The table we put together listed the change in volume per atom and distance to the site's neighbours of 10 point defects in crystals that contain germanium, all calculated with GFN1-xTB in tblite 0.8.0.

```
crystal,crystal structure,defect,change in volume (%),mean distance to neighbours (Å)
SiGe5,Imm2,"Sb-doped, +1% biaxial strain in the (001) plane, cell of 30 atoms",0.891,2.659
Si5GeSnC5,P3m1,"Ga-doped, cell of 36 atoms",0.787,2.160
Si2Ge,Cm,"Ga-doped, cell of 36 atoms",0.615,2.508
SiGe7,Amm2,"Ga-doped, cell of 32 atoms",0.363,2.554
SiGe5Sn2,P3m1,12.5% Sb,0.164,2.655
Si4Ge3Sn,Cm,"Ga-doped, cell of 32 atoms",-0.247,2.523
Si3Ge,P3m1,"P-doped, −1.5% biaxial strain in the (0001) plane, cell of 36 atoms",-0.326,2.370
SiGe15,Pm,3.33% P,-0.569,2.521
SiGeSn,P3m1,"Sb-doped, cell of 24 atoms",-0.684,2.623
Si5Ge3SnC3,P3m1,"P-doped, cell of 36 atoms",-1.534,2.298
```

Looking down the distance to the site's neighbours column, Sb-doped SiGe5 came out on top with 2.659 Å, while Ga-doped Si5GeSnC5 was at the other end with 2.160 Å. The changes in volume per atom and distances to the site's neighbours in the table did not line up in any clear way.